Calculated mean nearest-neighbour distances for crystals of three elements

Calculated mean nearest-neighbour distances for 11 crystals of three elements (PBE+D3(BJ), VASP). Mean atomic masses were taken from the formulae and are not outputs of the runs.

```
crystal          mean nearest-neighbour distance (Å)  mean atomic mass (u)
Fe4TeS3 (P4mm)                                  2.19                  55.9
ZnHgS2 (P3m1)                                   2.39                  82.5
HfWS4 (P-6m2)                                   2.48                  81.8
SiGeSn (P3m1)                                   2.53                  73.1
Hf5SeS9 (P3m1)                                  2.54                  84.0
TiPI (P3m1)                                     2.56                  68.6
ZrSnS4 (P-3m1)                                  2.57                  56.4
As4Te3S3 (C2/m)                                 2.59                  77.9
Sn4SeS7 (Pm)                                    2.59                  64.9
Mg2SbI (R3m)                                    2.76                  74.3
HfPtTe4 (P2/m)                                  2.77                 147.3
```

Range of mean nearest-neighbour distance: from 2.19 Å for Fe4TeS3 up to 2.77 Å for HfPtTe4. The mean nearest-neighbour distance does not follow the mean atomic mass in any obvious way across these crystals.